**Sheets that contain sulfur: interlayer binding energy and density of states near the Fermi level**

In this exercise we look at 10 sheets that contain sulfur. Their interlayer binding energy and density of states near the Fermi level were calculated with PBE+D3(BJ), using VASP, and are listed in the table.

```
crystal	form	binding energy of the two layers (J/m²)	DOS within 0.2 eV of the Fermi level (states/eV per atom)
TiSeS	parallel, Se over S	0.3466	0.25
ZnAl2S4	parallel, S over a deeper S	0.6970	0.11
VS2	parallel, S over a deeper S	0.5981	0.70
TaTeS	parallel, S over Ta	0.5983	0.75
BeSiCS	turned 180°, S over S	0.3864	0.09
Ta2SiS2	turned 180°, S over S	0.3853	0.34
TaS2	parallel, S over a hollow	0.5209	0.73
MnS2	parallel, S over Mn	0.3384	0.36
Pt2TeS	turned 180°, S over Te	0.6335	0.47
HfTeS	parallel, S over Te	0.2785	0.34
```

Sorting by interlayer binding energy does not bring the density of states near the Fermi level into any recognisable order for this set.